Calculations with PBEsol in GPAW supply the band gap, formation energy and effective electron mass of 8 crystals of space group P-4m2, and the table collects the results. The mean atomic mass requires no calculation of the crystal at all, since it follows from the formula.

| crystal | band gap (eV) | mean atomic mass (u) | formation energy (eV/atom) | electron mass (mₑ) |
|---|---|---|---|---|
| Li2Zn2AsP | 0.846 | 42 | −0.514 | 0.3 |
| ZrTi2SnO8 | 2.516 | 36 | −2.758 | 1.2 |
| Cd2SeS | 0.687 | 84 | −0.597 | 0.1 |
| Y2TaNbO8 | 1.916 | 48 | −3.201 | 0.5 |
| CsKZnSe2 | 0.730 | 79 | −0.547 | 0.3 |
| NaMgCuTe2 | 1.011 | 73 | −0.433 | 0.1 |
| ZrHf2SnO8 | 2.610 | 58 | −3.045 | 0.4 |
| Hf4Si2GeSnO16 | 3.697 | 51 | −2.839 | 0.7 |

Crystals with a larger effective electron mass tend to have a larger band gap as well, although this is a tendency rather than a strict rule. Compare CsKZnSe2 with NaMgCuTe2: CsKZnSe2 has the larger effective electron mass, 0.3 mₑ against 0.1 mₑ, while its band gap of 0.730 eV is smaller than the 1.011 eV of NaMgCuTe2. Grouping the table in two, the 3 crystals that contain tin reach a mean effective electron mass of 0.8 mₑ, and the other crystals one of 0.3 mₑ. It is worth remembering that PBEsol usually gives band gaps that are smaller than those measured. Whether all of these crystals can be made is not something calculations of this kind can show, and a number of them exist only on paper.